## Calculated volume per atom and density of states near the Fermi level of crystals that contain carbon

For 11 crystals that contain carbon, the volume per atom and density of states near the Fermi level were calculated with PBEsol in CP2K, and the results are collected in the following table.

```
crystal,volume per atom (Å³),DOS within 0.2 eV of the Fermi level (states/eV per atom)
Si4Ge4PbC (R3m),20.97,0.234
Si2SnPbC2 (Imm2),18.30,0.198
Si2Ge3C3 (P3m1),13.78,0.201
W2C (P-31m),12.29,0.559
NbVC2 (P-6m2),11.85,0.578
WSi2C3 (P3m1),11.17,0.259
NbSi4C5 (R3m),11.11,0.253
GeC (rock salt),10.61,0.444
Hf2Ti2CN3 (R3m),10.59,0.344
CrMoC2 (P-3m1),9.27,0.446
SiC (rock salt),8.32,0.152
```

When the entries are compared, no systematic connection is found between the volume per atom and the density of states near the Fermi level. Among the crystals listed, NbVC2 has the highest density of states near the Fermi level, at 0.578 states/eV per atom, whereas the lowest density of states near the Fermi level, 0.152 states/eV per atom, belongs to SiC.